Calculations with r2SCAN+D3(BJ), run in the unnamed code, provide the distance to the site's neighbours and gap between filled and empty levels of the 17 tellurium-doped crystals that contain selenium listed below.

| crystal | crystal structure | defect | mean distance to neighbours (Å) | gap between filled and empty levels (eV) |
|---|---|---|---|---|
| HfSnSe2S2 | P3m1 | Te-doped, cell of 24 atoms | 2.85 | 0.633 |
| Ga8Se5S3 | P3m1 | Te-doped, cell of 48 atoms | 2.63 | 1.430 |
| SnSeS | P2/m | Te-doped, cell of 24 atoms | 2.87 | 0.862 |
| WSeS | P-6m2 | Te-doped, cell of 48 atoms | 2.69 | 0.782 |
| Ga3Se2S | P3m1 | Te-doped, cell of 36 atoms | 2.61 | 1.366 |
| Bi4Se3 | R-3m | Te-doped, cell of 28 atoms | 3.05 | 0.000 |
| InSe | P6_3/mmc | Te-doped, cell of 32 atoms | 2.80 | 0.895 |
| Bi2Se3 | R-3m | Te-doped, cell of 35 atoms | 3.17 | 0.680 |
| HfSe2 | – | Te-doped, sheet, cell of 48 atoms | 2.89 | 0.914 |
| W2Se3S | P3m1 | Te-doped, cell of 24 atoms | 2.70 | 0.958 |
| Al3Ga5Se4S4 | P3m1 | Te-doped, cell of 48 atoms | 2.63 | 1.152 |
| WMoSe2S2 | P3m1 | Te-doped, cell of 48 atoms | 2.69 | 0.694 |
| Zr2Hf3Se10 | P-3m1 | Te-doped, cell of 45 atoms | 2.87 | 0.439 |
| AgBiP2Se6 | R-3 | Te-doped, cell of 40 atoms | 2.44 | 1.483 |
| Zn5HgSeS5 | P3m1 | Te-doped, cell of 48 atoms | 2.55 | 1.453 |
| MoSe2 | P6_3/mmc | Te-doped, cell of 24 atoms | 2.70 | 0.956 |
| MgSe | rock salt | Te-doped, cell of 54 atoms | 2.83 | 2.349 |

As a rule, those crystals whose distance to the site's neighbours is larger have a gap between filled and empty levels that is smaller. An exception is Te-doped MgSe compared with Te-doped Al3Ga5Se4S4. Its distance to the site's neighbours is larger: 2.83 Å versus 2.63 Å. Its gap between filled and empty levels is larger: 2.349 eV versus 1.152 eV. A similar distance to the site's neighbours does not imply a similar gap between filled and empty levels: Te-doped HfSnSe2S2 and Te-doped MgSe have distances to the site's neighbours of 2.85 Å and 2.83 Å but gaps between filled and empty levels of 0.633 eV and 2.349 eV.